Table of maximum zone-centre phonon frequency without LO shift and volume per atom for crystals that contain cadmium

Consider 16 crystals that contain cadmium. For each of them, maximum zone-centre phonon frequency without LO shift and volume per atom were calculated with Stillinger-Weber, using LAMMPS, and the results are collected in the table.

| crystal | structure | max. phonon at Γ, no LO shift (cm⁻¹) | volume per atom (Å³) |
|---|---|---|---|
| Cd4HgTe5 | Cm | 201.21 | 33.93 |
| Cd3Hg2Te5 | R3m | 202.27 | 33.87 |
| Cd2HgTe2Se | Imm2 | 228.01 | 31.83 |
| ZnCd3Se4 | P2_1 | 310.06 | 26.38 |
| Cd4Te2SeS | Cm | 339.77 | 29.93 |
| Cd6Te3Se2S | P3m1 | 340.75 | 30.20 |
| CdHg3SeS3 | Amm2 | 350.61 | 25.74 |
| CdHgS2 | P-4m2 | 367.77 | 24.98 |
| Cd5Te2S3 | I-4m2 | 374.13 | 28.21 |
| Zn5CdTe5S | P3m1 | 390.92 | 27.57 |
| Zn2Cd2Te2SeS | P3m1 | 410.44 | 27.31 |
| ZnCd4Se3S2 | Imm2 | 415.29 | 25.47 |
| Zn3Cd3Se5S | P3m1 | 419.90 | 24.66 |
| Zn2Cd2TeS3 | P3m1 | 440.67 | 24.21 |
| Zn3CdSeS3 | R3m | 449.18 | 21.85 |
| Zn3CdS4 | P3m1 | 460.42 | 20.96 |

The maximum zone-centre phonon frequency without LO shift ranges from 201.21 cm⁻¹ for Cd4HgTe5 up to 460.42 cm⁻¹ for Zn3CdS4. If the rows are compared pairwise, the one with the higher maximum zone-centre phonon frequency without LO shift usually has the smaller volume per atom. Cd5Te2S3 runs against this trend. Its maximum zone-centre phonon frequency without LO shift is higher than that of ZnCd3Se4 (374.13 cm⁻¹ against 310.06 cm⁻¹), yet its volume per atom is larger (28.21 Å³ against 26.38 Å³). Among the crystals, 12 contain sulfur. Their mean maximum zone-centre phonon frequency without LO shift is 396.65 cm⁻¹, while that of the others is 235.39 cm⁻¹.

As for making these crystals, the calculations leave the question open. Some of them exist only on paper.